Calculated values of change in volume per atom and distance to the site's neighbours for 8 point defects in crystals that contain sulfur are given below. All runs used PBEsol in the unnamed plane-wave code.

| crystal | crystal structure | defect | change in volume (%) | mean distance to neighbours (Å) |
|---|---|---|---|---|
| Pb3Se2S | Immm | Ga-doped, cell of 30 atoms | −2.0 | 2.951 |
| Pb7Se2S5 | P-1 | Bi-doped, cell of 28 atoms | −0.3 | 2.887 |
| Mg2Zn2SiGeS8 | C2/m | Ga-doped, cell of 56 atoms | −0.1 | 2.476 |
| Zn5Cd2Se2S5 | R3m | 12.5% Sb | 0.7 | 2.594 |
| PtS | P4_2/m | Ag-doped, cell of 32 atoms | 1.3 | 2.449 |
| Cd3Hg2S5 | R3m | 5% Bi | 2.0 | 2.784 |
| NiS | R3m | 16.7% Cu | 2.1 | 2.403 |
| CaHgSO | P6_3mc | 25% F, +1.6% biaxial strain in the (0001) plane | 2.8 | 2.459 |

Ga-doped Pb3Se2S came out with the largest distance to the site's neighbours (2.951 Å), while NiS with 16.7% Cu had the smallest distance to the site's neighbours (2.403 Å). In most cases, a crystal with a larger change in volume per atom showed a smaller distance to the site's neighbours. Cd3Hg2S5 with 5% Bi and Ga-doped Mg2Zn2SiGeS8 were one exception. Although Cd3Hg2S5 with 5% Bi had the larger change in volume per atom (2.0 %, against −0.1 % for Ga-doped Mg2Zn2SiGeS8), its distance to the site's neighbours of 2.784 Å was larger than the 2.476 Å of Ga-doped Mg2Zn2SiGeS8. The 3 crystals that contain selenium had a mean distance to the site's neighbours of 2.811 Å. The others had a mean of 2.514 Å.